Given below: ionisation energy, electron affinity and minimum direct gap of 6 films that contain bismuth. All values were calculated with PBE+D3(BJ), using VASP. Structures: relaxed with PBEsol before these calculations.

| crystal | crystal structure | film | ionisation energy (eV) | electron affinity (eV) | minimum direct gap (eV) |
|---|---|---|---|---|---|
| CdBiBrO2(010) | P2_1/m | 4.2 Å | 6.618 | 3.562 | 3.058 |
| Al2BiAs(11-20) | R3m | 4.2 Å | 5.048 | 3.546 | 1.671 |
| NaBiS2(11-20) | R-3m | 12.0 Å | 4.766 | 3.107 | 1.686 |
| Bi2SO2(101) | I4/mmm | 10.9 Å | 4.713 | 3.009 | 1.704 |
| Bi2O3(0001) | R-3c | 4.6 Å | 4.559 | 2.619 | 1.940 |
| AgBiO2(010) | C2/m | 8.8 Å | 4.543 | 3.304 | 1.238 |

In most cases, the crystal with the larger electron affinity also has the higher ionisation energy. AgBiO2(010) and Bi2SO2(101) go against this. AgBiO2(010) has the larger electron affinity (3.304 eV against 3.009 eV), yet its ionisation energy is lower: 4.543 eV against 4.713 eV.